Calculated values of lattice parameter a, elastic constant C44 and elastic constant C13 for crystals of space group P312

This brief records the lattice parameter a, elastic constant C44 and elastic constant C13 calculated for 7 crystals of space group P312. All values came from HSE06 calculations run in the unnamed code.

```
crystal    a (Å)  C44 (GPa)  C13 (GPa)
TiAl10W   4.9064         88         60
Al10WMo   4.8798        118         62
SrMnWO6   5.0616         39         58
SrMnSO6   4.7433         49         62
SrMnTeO6  5.0653         43         56
TaAl10W   4.9205        106         62
NbAl10W   4.9214        104         61
```

The elastic constant C13 mostly rose with the elastic constant C44 across the table. NbAl10W and SrMnSO6 went against this tendency. NbAl10W had the higher elastic constant C44 (104 GPa against 49 GPa), yet its elastic constant C13 (61 GPa) was lower than that of SrMnSO6 (62 GPa). The 3 crystals that contain oxygen had a mean elastic constant C44 of 44 GPa. The others had a mean of 104 GPa. The elastic constant C44 was highest for Al10WMo, with 118 GPa, and lowest for SrMnWO6, with 39 GPa.